Each of the 10 crystals that contain oxygen in the table has its band gap and effective electron mass from a calculation with PBE+U, run in VASP.

| crystal | band gap (eV) | electron mass (mₑ) |
|---|---|---|
| Zr2GeO6 (C222) | 4.414 | 0.74 |
| Hf2GeO6 (C222) | 4.266 | 0.67 |
| BaHfAl2O6 (R32) | 3.164 | 0.53 |
| GeCO4 (F-43m) | 2.750 | 0.53 |
| BaSrTiSnO6 (F-43m) | 2.738 | 0.49 |
| BaZrTiSnO6 (F-43m) | 2.520 | 0.68 |
| Cu4SO (P-43m) | 1.435 | 0.48 |
| ScGaCu2O4 (P-3m1) | 1.391 | 0.41 |
| SrSn2PbO6 (Pmm2) | 0.904 | 0.23 |
| Cu2Ag2SO (Cmm2) | 0.758 | 0.42 |

The effective electron mass and the band gap tend to rise together: a larger effective electron mass usually comes with a larger band gap. BaZrTiSnO6 and BaHfAl2O6 go against the tendency. With 0.68 mₑ against 0.53 mₑ, the effective electron mass of BaZrTiSnO6 is larger, while its band gap, 2.520 eV, is smaller than that of BaHfAl2O6, 3.164 eV.